We calculated band gap and formation energy for 13 crystals that contain barium. The method was PBE, and the program was CP2K 2026.2. The mean atomic mass comes directly from the formula, not from the calculations. Whether all of these crystals can be made is not shown by the calculations. Some exist only on paper.

```
crystal,structure,mean atomic mass (u),band gap (eV),formation energy (eV/atom)
Ba3Sr3Pb2SO,I-42m,113.73,0.0,-1.23
Ba2HfTiSe6,Fm-3m,97.48,0.0,-1.53
BaZrAl2Se6,I-42m,75.63,0.0,-0.96
BaHf2O5,C2/m,71.79,3.6,-3.44
Ba2SrHf3O9,P4/mmm,69.45,3.6,-3.43
Ba3Zr2TaO9,P4/mmm,61.29,0.0,-3.17
Ba4Zr3HfO12,Im-3m,59.67,3.1,-3.33
Ba3Nb2CdO9,P-3m1,56.95,3.0,-2.67
Ba2TiRuO6,P4/mmm,51.96,0.0,-2.43
Ba2Ti3PbO9,P4/mmm,51.30,1.7,-2.82
BaGaAgF6,P312,47.66,2.7,-2.68
BaNaGaF6,P312,38.23,6.0,-3.10
BaLiGaF6,P312,36.44,6.1,-3.15
```

For the formation energy, BaHf2O5 marks the low end of the table and BaZrAl2Se6 the high end. Sorting by the formation energy roughly sorts the crystals by the band gap in reverse. The tendency does not hold for Ba3Nb2CdO9 and Ba3Zr2TaO9. Ba3Nb2CdO9 has a higher formation energy (-2.67 eV/atom vs. -3.17 eV/atom). Its band gap is nonetheless larger (3.0 eV vs. 0.0 eV). A further exception is BaNaGaF6 compared with Ba4Zr3HfO12. The formation energy of BaNaGaF6 is higher: -3.10 eV/atom versus -3.33 eV/atom. Its band gap is still larger: 6.0 eV versus 3.1 eV.